Listed below are 15 crystals that contain aluminium and their longitudinal speed of sound, Debye temperature and Poisson's ratio, each computed in the unnamed plane-wave code with PBEsol.

| crystal | structure | longitudinal speed of sound (km/s) | elastic Debye temperature (K) | Poisson's ratio |
|---|---|---|---|---|
| ZnAlGaO4 | Imma | 7.648 | 638 | 0.295 |
| Al4Ni3Ru | P4/mmm | 6.902 | 554 | 0.276 |
| Al4Co3Ni2Ru3 | P2/m | 6.657 | 531 | 0.284 |
| AlNi5As | P4/mmm | 6.250 | 489 | 0.300 |
| Lu2ScAlO6 | P-6m2 | 6.335 | 485 | 0.306 |
| GaAlP2 | R3m | 6.828 | 472 | 0.260 |
| TiAlRu | I4mm | 6.460 | 470 | 0.302 |
| Hf2AlC | R-3m | 5.129 | 399 | 0.221 |
| GaAlAs2 | R3m | 5.287 | 353 | 0.256 |
| TiAlRuW | F-43m | 5.362 | 343 | 0.362 |
| AlInAsP | P3m1 | 5.150 | 323 | 0.290 |
| Al3InSbAs3 | Cm | 4.901 | 307 | 0.276 |
| Al2In2BiAs3 | Pm | 4.130 | 249 | 0.284 |
| AlIn2BiAs2 | Cm | 3.764 | 218 | 0.299 |
| AlAgHg2Se4 | I-42m | 3.399 | 175 | 0.369 |

Within this set, the Poisson's ratio cannot be inferred from the Debye temperature in any clear way. Of the crystals listed, AlAgHg2Se4 has the highest Poisson's ratio, 0.369, and Hf2AlC has the lowest Poisson's ratio, 0.221.